# Calculated maximum atomic spin moment and elastic constant C11 of crystals of space group I4/mmm

In the table, 9 crystals of space group I4/mmm are given with their maximum atomic spin moment and elastic constant C11, which were obtained from PBEsol calculations in the unnamed plane-wave code.

```json
[
  {"crystal": "Ba2Fe2Se2OF2", "max. spin moment of an atom (μB)": 3.3, "C11 (GPa)": 124},
  {"crystal": "ZrCr2N3", "max. spin moment of an atom (μB)": 2.1, "C11 (GPa)": 446},
  {"crystal": "SrVBi2", "max. spin moment of an atom (μB)": 2.5, "C11 (GPa)": 74},
  {"crystal": "ThAl8Fe4", "max. spin moment of an atom (μB)": 1.4, "C11 (GPa)": 298},
  {"crystal": "ThCo2Si2", "max. spin moment of an atom (μB)": 0.5, "C11 (GPa)": 261},
  {"crystal": "MnCo5Pd2", "max. spin moment of an atom (μB)": 3.1, "C11 (GPa)": 370},
  {"crystal": "FeCo8", "max. spin moment of an atom (μB)": 2.6, "C11 (GPa)": 412},
  {"crystal": "AlFe7", "max. spin moment of an atom (μB)": 2.3, "C11 (GPa)": 341},
  {"crystal": "MnCo5Ni2", "max. spin moment of an atom (μB)": 2.5, "C11 (GPa)": 411}
]
```

Between elastic constant C11 and maximum atomic spin moment, no clear connection can be made out for these crystals. The highest elastic constant C11 in the table is found for ZrCr2N3 (446 GPa), the lowest for SrVBi2 (74 GPa).